Band gap, bulk modulus and mean nearest-neighbour distance across crystals of two elements

The band gap, bulk modulus and mean nearest-neighbour distance shown below for 6 crystals of two elements were calculated with PBE+SOC, with every run done in VASP.

| crystal | structure | band gap (eV) | bulk modulus (GPa) | mean nearest-neighbour distance (Å) |
|---|---|---|---|---|
| MgO | rock salt | 4.482 | 152 | 2.12 |
| Al3Ni | Cu3Au type | 0.000 | 111 | 2.72 |
| MgS | rock salt | 2.720 | 75 | 2.61 |
| MgSe | rock salt | 1.616 | 61 | 2.75 |
| Al3In | Cu3Au type | 0.000 | 59 | 3.01 |
| MgTe | rock salt | 0.145 | 46 | 2.99 |

The band gap drops steadily as we move down the group in MgO 4.482 eV, MgS 2.720 eV, MgSe 1.616 eV, MgTe 0.145 eV. In this set, a larger mean nearest-neighbour distance generally comes with a smaller band gap, although the relation is not strict. MgTe goes against the trend when set beside Al3Ni. Its mean nearest-neighbour distance is larger, 2.99 Å against 2.72 Å, while its band gap is larger, 0.145 eV against 0.000 eV.